This page collects 7 crystals with the rutile structure that contain oxygen together with their densities of states near the Fermi level, which we calculated with LDA using Quantum ESPRESSO. Before these calculations, all structures were relaxed with r2SCAN. The mean atomic mass in the table was not calculated but simply worked out from each formula.

```
crystal	mean atomic mass (u)	DOS within 0.2 eV of the Fermi level (states/eV per atom)
PtO2	76	0.51
IrO2	75	0.49
OsO2	74	0.53
WO2	72	0.28
RhO2	45	0.62
MoO2	43	0.95
VO2	28	0.62
```

The density of states near the Fermi level and the mean atomic mass broadly move in opposite directions here, with a higher density of states near the Fermi level typically paired with a lower mean atomic mass. PtO2 and WO2 break the pattern: PtO2 has the higher density of states near the Fermi level of the two (0.51 states/eV per atom versus 0.28 states/eV per atom), and still its mean atomic mass (76 u) is higher than that of WO2 (72 u). The highest density of states near the Fermi level in the table belongs to MoO2 (0.95 states/eV per atom), and the lowest to WO2 (0.28 states/eV per atom).